Worked example: minimum direct gaps of crystals of two elements

Using PBEsol0 as implemented in PySCF, the minimum direct gaps were calculated for 9 crystals of two elements. The results are shown below. Before these calculations, the structures were relaxed with a different method, PBEsol. Keep in mind that the mean atomic mass needs no calculation of this kind, since the formula alone fixes it.

\begin{tabular}{lrrr}
\hline
crystal & structure & minimum direct gap (eV) & mean atomic mass (u) \\
\hline
SiC2 & P-3m1 & 3.707 & 17 \\
AlN & wurtzite & 6.340 & 20 \\
AlN & rock salt & 7.859 & 20 \\
SnO2 & I4\_1/amd & 4.016 & 50 \\
GaP & zinc blende & 3.362 & 50 \\
Si3Sn & R3m & 1.567 & 51 \\
GaAs & zinc blende & 1.735 & 72 \\
CdTe & zinc blende & 2.004 & 120 \\
PbTe & P6\_3/mmc & 1.940 & 167 \\
\hline
\end{tabular}

Here the minimum direct gap and the mean atomic mass tend to move in opposite directions. Check CdTe and Si3Sn for yourself. CdTe has the larger minimum direct gap (2.004 eV, against 1.567 eV for Si3Sn), yet its mean atomic mass (120 u) is higher than that of Si3Sn (51 u). The largest minimum direct gap in the table is that of AlN (rock salt), at 7.859 eV. At the other end stands Si3Sn, with 1.567 eV.